Surface energy and mean nearest-neighbour distance of films with (0001) faces

The table below collects the surface energy and mean nearest-neighbour distance for 21 films with (0001) faces, computed with MACE-MPA-0 in MACE.

```
crystal         crystal structure    film  surface energy (J/m²)  mean nearest-neighbour distance (Å)
NbW4(0001)                   R-3m  13.9 Å                  3.923                               2.7060
W4Mo(0001)                   R-3m  18.2 Å                  3.923                               2.6953
W3Mo(0001)                   R-3m   5.5 Å                  3.688                               2.6063
Ti(0001)                   P6/mmm  13.0 Å                  2.394                               2.6965
Co(0001)                      hcp  14.1 Å                  2.272                               2.4487
TaNb2Ru9(0001)              P-3m1  13.3 Å                  2.204                               2.6720
SiO2(0001)                 P3_221   9.2 Å                  2.204                               1.5990
NbCo3(0001)              P6_3/mmc   4.1 Å                  2.192                               2.4610
NbC(0001)                P6_3/mmc   8.9 Å                  2.029                               2.1315
VSi2(0001)                 P6_422  10.6 Å                  1.943                               2.4737
TiNi3(0001)              P6_3/mmc  18.7 Å                  1.942                               2.5049
Ni(0001)                      hcp   4.0 Å                  1.833                               2.4488
Al2O3(0001)                  R-3c   6.5 Å                  1.446                               1.7898
Sn3N4(0001)                P6_3/m   5.2 Å                  1.348                               2.0373
GaInO3(0001)                  R-3  18.8 Å                  1.195                               2.0066
MoSiSn(0001)               P3_212   7.0 Å                  0.913                               2.6284
Cu3Sn(0001)              P6_3/mmc   6.5 Å                  0.822                               2.6536
Mg3Au(0001)              P6_3/mmc  17.1 Å                  0.785                               2.7638
MgO(0001)                P6_3/mmc  12.7 Å                  0.762                               2.0182
ZnSnO3(0001)                  R-3  14.0 Å                  0.473                               2.0211
Na3Bi(0001)              P6_3/mmc   4.8 Å                  0.204                               3.1840
```

In mean nearest-neighbour distance, W4Mo(0001) and Ti(0001) are almost level, 2.6953 Å against 2.6965 Å. In surface energy they are clearly apart, 3.923 J/m² against 2.394 J/m². Sorting these crystals by mean nearest-neighbour distance tells us nothing clear about their surface energy. If we take just the 3 crystals that contain tungsten, their surface energy averages 3.845 J/m², against 1.498 J/m² for the other crystals.